# Crystals of space group I-42m: minimum optical phonon frequency, mean nearest-neighbour distance and maximum zone-centre phonon frequency without LO shift

This table gives 10 crystals of space group I-42m with their minimum optical phonon frequency, mean nearest-neighbour distance and maximum zone-centre phonon frequency without LO shift, calculated in UPET 0.3.1 with PET-OMat-S+D3(BJ).

| crystal | min. optical phonon at Γ (cm⁻¹) | mean nearest-neighbour distance (Å) | max. phonon at Γ, no LO shift (cm⁻¹) |
|---|---|---|---|
| B4Sb2AsP | 165.5 | 2.06 | 710.4 |
| MgZn3O4 | 134.3 | 1.98 | 539.3 |
| CdCu2SnS4 | 51.8 | 2.34 | 344.1 |
| Ga2CdSiAs4 | 47.5 | 2.42 | 386.1 |
| Ga2CdGeAs4 | 43.0 | 2.48 | 266.3 |
| Ga2CdPbAs4 | 39.4 | 2.53 | 236.2 |
| Ga2CdSnAs4 | 38.3 | 2.52 | 239.0 |
| CdCu2SnSe4 | 37.4 | 2.46 | 228.7 |
| CdCu2GeTe4 | 31.1 | 2.60 | 228.2 |
| AlAgHg2Te4 | 20.7 | 2.70 | 302.7 |

The largest mean nearest-neighbour distance belongs to AlAgHg2Te4 (2.70 Å), the smallest mean nearest-neighbour distance to MgZn3O4 (1.98 Å). On the whole, minimum optical phonon frequency runs against mean nearest-neighbour distance: the larger the mean nearest-neighbour distance, the lower the minimum optical phonon frequency, with exceptions. One exception: the mean nearest-neighbour distance of Ga2CdPbAs4 is larger than that of CdCu2SnSe4, 2.53 Å against 2.46 Å, yet its minimum optical phonon frequency, 39.4 cm⁻¹, is higher than 37.4 cm⁻¹. Series with one element going down its group: Ga2CdSiAs4 2.42 Å, Ga2CdGeAs4 2.48 Å, Ga2CdSnAs4 2.52 Å, Ga2CdPbAs4 2.53 Å. Mean nearest-neighbour distance rises at each step.